**Crystals of space group P6_222 and their density and lattice parameter a**

We use the chgnet package with CHGNet 0.3.0 to calculate the density and lattice parameter a of 12 crystals of space group P6_222. The table shows the results. The column for mean atomic mass needs no calculation, since the formula alone determines it.

| crystal | mean atomic mass (u) | density (g/cm³) | a (Å) |
|---|---|---|---|
| MgF2 | 21 | 1.582 | 6.04 |
| ZnF2 | 34 | 2.559 | 5.99 |
| SnO2 | 50 | 3.627 | 5.86 |
| TiO2 | 27 | 2.184 | 5.76 |
| GeO2 | 35 | 3.443 | 5.45 |
| SiO2 | 20 | 2.366 | 5.12 |
| TaGe2 | 109 | 11.007 | 5.01 |
| NbGe2 | 79 | 7.972 | 5.00 |
| NbSi2 | 50 | 5.591 | 4.83 |
| TaSi2 | 79 | 8.950 | 4.81 |
| WSi2 | 80 | 9.762 | 4.64 |
| MoSi2 | 51 | 6.195 | 4.61 |

The largest lattice parameter a we find is that of MgF2, 6.04 Å, and the smallest lattice parameter a is that of MoSi2, 4.61 Å. Most crystals follow one pattern here: the larger the lattice parameter a, the lower the density. The trend breaks for TaGe2 and MoSi2. Although the lattice parameter a of TaGe2 is larger (5.01 Å, compared with 4.61 Å for MoSi2), the density of TaGe2 is higher (11.007 g/cm³, compared with 6.195 g/cm³). The series SiO2 5.12 Å, GeO2 5.45 Å, SnO2 5.86 Å replaces one element by the next one down its group, and each step raises the lattice parameter a.